VASP calculations at the r2SCAN level provide the distance to the site's neighbours and maximum gap near the Fermi level listed here for 14 point defects in crystals that contain selenium.

| crystal | crystal structure | defect | mean distance to neighbours (Å) | max. gap near the Fermi level (eV) |
|---|---|---|---|---|
| CdPbTeSe | R3m | 25% Cl | 3.1068 | 0.47 |
| MgSe | zinc blende | 12.5% I | 3.0967 | 1.85 |
| Mg3Te2Se | C2/m | 12.5% Cl | 3.0148 | 1.05 |
| W2Mo2Se3S5 | – | 11.1% I, sheet | 2.8991 | 0.93 |
| ZnCu2GeSe4 | I-42m | 25% Pb | 2.8742 | 0.28 |
| ZnCdTeSe | Pmm2 | 12.5% In | 2.7979 | 0.81 |
| Cd6SeS5 | Cm | 20% As | 2.6427 | 0.46 |
| LiGaSe2 | I-42d | Mg-doped, cell of 32 atoms | 2.5704 | 2.45 |
| GaCuSe2 | I-42d | 12.5% Mg | 2.5576 | 0.50 |
| In2CdSe4 | P-42m | P-doped, cell of 28 atoms | 2.5360 | 0.99 |
| ZnCd3Te3Se | R3m | As-doped, cell of 32 atoms | 2.4889 | 0.95 |
| InAgSe2 | I-42d | Ga-doped, cell of 40 atoms | 2.4331 | 0.41 |
| Mo2SeS3 | – | 16.7% P, sheet | 2.3917 | 1.17 |
| Sb3AsSe3 | R3m | S-doped, cell of 28 atoms | 2.3287 | 0.62 |

Of all entries, Mg-doped LiGaSe2 has the largest maximum gap near the Fermi level, at 2.45 eV, and ZnCu2GeSe4 with 25% Pb the smallest, at 0.28 eV. For this set of crystals, maximum gap near the Fermi level and distance to the site's neighbours vary without any clear connection.